### Crystals of space group P4/mmm: elastic constant C13 and elastic constant C12

This table lists the elastic constant C13 and elastic constant C12 of 9 crystals of space group P4/mmm, which I calculated with PET-MAD-S 1.6 in UPET 0.3.1.

| crystal | C13 (GPa) | C12 (GPa) |
|---|---|---|
| CaGe3Se2S2 | 15 | 16.0 |
| In2TeSe | 25 | 36.7 |
| ScAs2S4I | 33 | 53.5 |
| ZnHgS2 | 66 | 54.3 |
| Ba2ZrSnO6 | 78 | 75.1 |
| InCuAu2 | 100 | 78.5 |
| NbMo3 | 96 | 131.7 |
| NbRu2Mo | 177 | 246.1 |
| LaYNi2S6 | 74 | 278.4 |

The elastic constant C12 ranges from 16.0 GPa for CaGe3Se2S2 up to 278.4 GPa for LaYNi2S6. I see a tendency for crystals with a higher elastic constant C12 to have a higher elastic constant C13 too, with some exceptions. This does not hold for LaYNi2S6 and InCuAu2: LaYNi2S6 has the higher elastic constant C12 of the two, 278.4 GPa against 78.5 GPa, and still the lower elastic constant C13, 74 GPa against 100 GPa.